## Volume per atom and density of crystals of space group P-6m2

This entry collects volume per atom and density of 9 crystals of space group P-6m2. We calculated everything with PBE, using the unnamed plane-wave code. The column for mean atomic mass is just taken from the formula, no calculation involved.

```
crystal   volume per atom (Å³)  density (g/cm³)  mean atomic mass (u)
NaCuH2                    10.0             3.69                 22.14
HfB3N                     15.2             4.90                 44.99
PdB4                       9.2             5.42                 29.93
Zr2BeMo3                  22.2             5.98                 79.89
ZrNb3N                    19.4             6.59                 76.79
HfO3                      12.9             7.29                 56.62
Hf5C3                     20.3             9.51                116.06
IrRu5                     13.9            13.90                116.26
Ir3Ru2                    14.3            18.12                155.76
```

The density of Ir3Ru2 is highest in the table at 18.12 g/cm³, while that of NaCuH2 is lowest at 3.69 g/cm³. Mean atomic mass and density tend to go up together here: where the mean atomic mass is higher, the density is mostly higher as well. Compare Zr2BeMo3 with HfO3: mean atomic mass is 79.89 u and 56.62 u, density is 5.98 g/cm³ and 7.29 g/cm³. So Zr2BeMo3 has the higher mean atomic mass but the lower density. The lower density of Zr2BeMo3 comes from its atoms taking up more room: 22.2 Å³ per atom for Zr2BeMo3, 12.9 Å³ for HfO3. That outweighs the heavier atoms, since density is mean atomic mass over volume per atom. The PBE volumes are usually a bit larger than measured ones, which means the densities are a bit too low.